# Density and volume per atom for a set of crystals that contain zinc

Listed below are the calculated density and volume per atom of 18 crystals that contain zinc. The calculations were done with MACE-MPA-0+D3(BJ) in MACE. No calculation is needed for the mean atomic mass, which follows from the formula.

| crystal | structure | mean atomic mass (u) | density (g/cm³) | volume per atom (Å³) |
|---|---|---|---|---|
| La2ZnSnO6 | P4/mmm | 55.8 | 7.143 | 12.969 |
| ZnSnO2 | P2_1/m | 54.0 | 6.197 | 14.475 |
| ZnGa2O4 | spinel | 38.4 | 6.011 | 10.610 |
| Zn4SiSnO8 | F-43m | 38.3 | 5.824 | 10.923 |
| Mg2Zn4GaIn3O12 | Pm | 41.7 | 5.486 | 12.607 |
| ZnSnSe2 | R3m | 85.5 | 5.306 | 26.758 |
| Mg2Zn5CdO8 | Pm | 38.5 | 5.085 | 12.571 |
| Zn4Se3S | Amm2 | 66.3 | 5.014 | 21.962 |
| Zn2Ag4Si2S5O3 | P1 | 51.7 | 4.909 | 17.477 |
| Zn5CdTeSeS4 | Cm | 64.5 | 4.841 | 22.127 |
| MgZn2O3 | Imm2 | 33.8 | 4.669 | 12.037 |
| ZnO | Pm-3n | 40.7 | 4.513 | 14.971 |
| Mg3ZnO4 | R3m | 25.3 | 4.385 | 9.575 |
| MnZn4S5 | P3m1 | 47.7 | 4.008 | 19.753 |
| MgZn2O3 | Ama2 | 33.8 | 3.789 | 14.834 |
| NaZnCO3F | P-6m2 | 23.9 | 3.379 | 11.751 |
| MgZnS2 | P3m1 | 38.5 | 3.051 | 20.927 |
| Mg5ZnO6 | P-4m2 | 23.6 | 2.682 | 14.596 |

The volume per atom ranges from 9.575 Å³ for Mg3ZnO4 to 26.758 Å³ for ZnSnSe2. In most cases, a larger volume per atom goes together with a higher mean atomic mass. The trend does not hold for MgZnS2 and La2ZnSnO6. Although MgZnS2 has the larger volume per atom of the two (20.927 Å³ against 12.969 Å³), its mean atomic mass is lower than that of La2ZnSnO6 (38.5 u against 55.8 u). Although the volume per atom of ZnSnO2 (14.475 Å³) is close to that of Mg5ZnO6 (14.596 Å³), the two differ clearly in mean atomic mass, with 54.0 u and 23.6 u.